**Properties of films with (110) faces: surface energy, band gap and electron affinity**

Using Quantum ESPRESSO 7.5, the surface energy, band gap and electron affinity of 9 films with (110) faces were calculated with PBEsol. The results are tabulated below.

```json
[
  {"crystal": "ScAlN2(110)", "crystal structure": "P4/mmm", "film": "8.6 Å", "surface energy (J/m²)": 1.2, "band gap (eV)": 1.29, "electron affinity (eV)": 2.38},
  {"crystal": "GaInP2(110)", "crystal structure": "I-42d", "film": "8.0 Å", "surface energy (J/m²)": 0.8, "band gap (eV)": 1.23, "electron affinity (eV)": 4.07},
  {"crystal": "SnS(110)", "crystal structure": "Pnma", "film": "5.6 Å", "surface energy (J/m²)": 0.5, "band gap (eV)": 0.84, "electron affinity (eV)": 4.34},
  {"crystal": "LiZnN(110)", "crystal structure": "half-Heusler", "film": "5.2 Å", "surface energy (J/m²)": 1.2, "band gap (eV)": 0.72, "electron affinity (eV)": 3.34},
  {"crystal": "SrF2(110)", "crystal structure": "fluorite", "film": "12.2 Å", "surface energy (J/m²)": 0.6, "band gap (eV)": 5.61, "electron affinity (eV)": 0.92},
  {"crystal": "Mg4ZnO5(110)", "crystal structure": "I4/m", "film": "9.4 Å", "surface energy (J/m²)": 1.7, "band gap (eV)": 2.44, "electron affinity (eV)": 2.38},
  {"crystal": "InAlN2(110)", "crystal structure": "I-42d", "film": "5.0 Å", "surface energy (J/m²)": 2.0, "band gap (eV)": 0.70, "electron affinity (eV)": 4.39},
  {"crystal": "MgSiN2(110)", "crystal structure": "I-42d", "film": "8.2 Å", "surface energy (J/m²)": 2.2, "band gap (eV)": 2.53, "electron affinity (eV)": 2.83},
  {"crystal": "LiCl(110)", "crystal structure": "rock salt", "film": "7.2 Å", "surface energy (J/m²)": 0.4, "band gap (eV)": 5.18, "electron affinity (eV)": 1.61}
]
```

Where the band gap is larger, the electron affinity is usually smaller. Not all crystals follow this pattern. For MgSiN2(110), the band gap is 2.53 eV and thus larger than the 1.29 eV of ScAlN2(110), while the electron affinity of MgSiN2(110) (2.83 eV) is larger than that of ScAlN2(110) (2.38 eV). The largest electron affinity in the table is found for InAlN2(110) (4.39 eV), the smallest for SrF2(110) (0.92 eV).